Table of ionisation energy, mean nearest-neighbour distance and minimum direct gap for films that contain oxygen

PBEsol calculations in GPAW give the ionisation energy, mean nearest-neighbour distance and minimum direct gap of the 12 films that contain oxygen listed here.

| crystal | crystal structure | film | ionisation energy (eV) | mean nearest-neighbour distance (Å) | minimum direct gap (eV) |
|---|---|---|---|---|---|
| LuVO4(001) | I4_1/a | 11.0 Å | 7.392 | 1.8062 | 2.5 |
| In2O3(0001) | P3_121 | 9.8 Å | 6.932 | 2.0767 | 0.6 |
| ZnSiO3(11-20) | R3m | 11.0 Å | 6.837 | 1.7584 | 2.8 |
| Y2HfO5(001) | Cmcm | 5.4 Å | 4.052 | 2.0651 | 2.9 |
| PtGeO3(010) | Cc | 11.7 Å | 5.835 | 1.8906 | 0.4 |
| Al2O3(100) | C2/m | 11.5 Å | 6.972 | 1.7978 | 4.5 |
| NbVO5(010) | Cm | 9.3 Å | 6.706 | 1.7341 | 1.8 |
| HfSiO4(100) | P-42_1m | 6.7 Å | 7.858 | 1.7107 | 3.5 |
| Nb2O5(110) | C2/m | 3.7 Å | 6.785 | 1.8229 | 2.8 |
| MgGeO3(0001) | R-3 | 4.6 Å | 5.056 | 1.9028 | 3.5 |
| ZrHfO4(010) | – | 7 Å, O at the surface | 5.845 | 2.0085 | 3.5 |
| NbVBi2O8(100) | I-4m2 | 7.4 Å | 7.223 | 1.8487 | 3.0 |

At 4.5 eV, the minimum direct gap of Al2O3(100) is the largest in the table. At 0.4 eV, that of PtGeO3(010) is the smallest. Sorting by mean nearest-neighbour distance leaves the minimum direct gap without any clear pattern. Similar mean nearest-neighbour distance does not mean similar minimum direct gap: In2O3(0001) and Y2HfO5(001) have 2.0767 Å and 2.0651 Å, but 0.6 eV and 2.9 eV.